Listed below are the energy above the bulk, band gap, layer spacing and density of states near the Fermi level of 6 sheets that contain indium, as calculated with rev-vdW-DF2 using VASP.

| crystal | form | energy above the bulk (J/m²) | band gap (eV) | layer spacing (Å) | DOS within 0.2 eV of the Fermi level (states/eV per atom) |
|---|---|---|---|---|---|
| In2BiAs | 2 layers | 0.67 | 0.00 | 4.9803 | 0.26 |
| VInGeC | 4 layers | 0.49 | 0.00 | 8.2141 | 0.38 |
| MnInPCl | 2 layers | 0.39 | 0.00 | 8.5625 | 0.60 |
| In2Te3 | 2 layers | 0.41 | 0.00 | 9.4936 | 0.39 |
| TaInPI | 2 layers | 0.32 | 0.00 | 9.8413 | 0.57 |
| GaIn2SeS3 | 2 layers | 0.26 | 0.00 | 12.8470 | 0.43 |

The layer spacings and energies above the bulk in the table are broadly anticorrelated: crystals with a larger layer spacing mostly show a lower energy above the bulk. One deviation from the trend is found when In2Te3 is compared with MnInPCl: with a larger layer spacing (9.4936 Å against 8.5625 Å), In2Te3 nevertheless has an energy above the bulk that is higher (0.41 J/m² against 0.39 J/m²). The layer spacing is largest for GaIn2SeS3 (12.8470 Å) and smallest for In2BiAs (4.9803 Å).